**Density, mean nearest-neighbour distance and Fermi velocity of crystals of two elements**

We begin with a table of 7 crystals of two elements and their density, mean nearest-neighbour distance and Fermi velocity. The values come from calculations with PBEsol, carried out in the unnamed code.

```
crystal             density (g/cm³)  mean nearest-neighbour distance (Å)  mean Fermi velocity (×10⁵ m/s)
InBi (Pmmn)                   9.283                                 3.11                          10.492
Al3Pt (Cu3Au type)            7.719                                 2.76                           6.768
RuSi (WC type)                8.203                                 2.46                           6.528
Li3Si (Cu3Au type)            1.357                                 2.77                           6.463
HfSi2 (I4/mmm)                8.277                                 2.66                           5.564
MoB (WC type)                 7.958                                 2.26                           4.211
SrB2 (P6/mmm)                 4.479                                 2.22                           4.146
```

If we compare the mean nearest-neighbour distance with the Fermi velocity, we see a general tendency for a larger mean nearest-neighbour distance to come with a higher Fermi velocity. We should not read too much into this tendency. For Li3Si the mean nearest-neighbour distance is 2.77 Å and for Al3Pt it is 2.76 Å, so Li3Si has the larger mean nearest-neighbour distance. Its Fermi velocity, however, is lower, at 6.463 ×10⁵ m/s against 6.768 ×10⁵ m/s.